We calculated the density and mean nearest-neighbour distance for 10 crystals that contain strontium with PBEsol in GPAW 26.7.0. The results are given in the table. We obtained the mean atomic mass from the formula of each crystal, not from the calculations.

```
crystal,structure,density (g/cm³),mean nearest-neighbour distance (Å),mean atomic mass (u)
Sr2HgBi2,Ibam,7.580,3.11,158.8
BaSrAs4O12,P2/m,5.020,1.94,39.8
SrZrSeO2,P4/mmm,5.187,2.37,58.0
Sr3GeS,P3m1,3.597,3.02,73.5
Sr2Ge,Pnma,4.209,3.18,82.6
SrH2,Pnma,3.490,2.45,29.9
Sr2TiBr2N2,I4/mmm,4.986,2.43,58.7
Sr2Au2SiGe,Pmm2,7.637,2.77,111.6
BaSrTi2O6,P4mm,5.635,2.09,41.7
BaSrMgTeO6,F-43m,6.101,2.12,47.3
```

Crystals with a larger mean nearest-neighbour distance mostly had a higher mean atomic mass as well, though the tendency was not strict. One exception was SrH2. Its mean nearest-neighbour distance of 2.45 Å was larger than the 2.12 Å of BaSrMgTeO6, but its mean atomic mass of 29.9 u was lower than the 47.3 u of BaSrMgTeO6. In this set, the mean nearest-neighbour distance ranged from 1.94 Å for BaSrAs4O12 to 3.18 Å for Sr2Ge.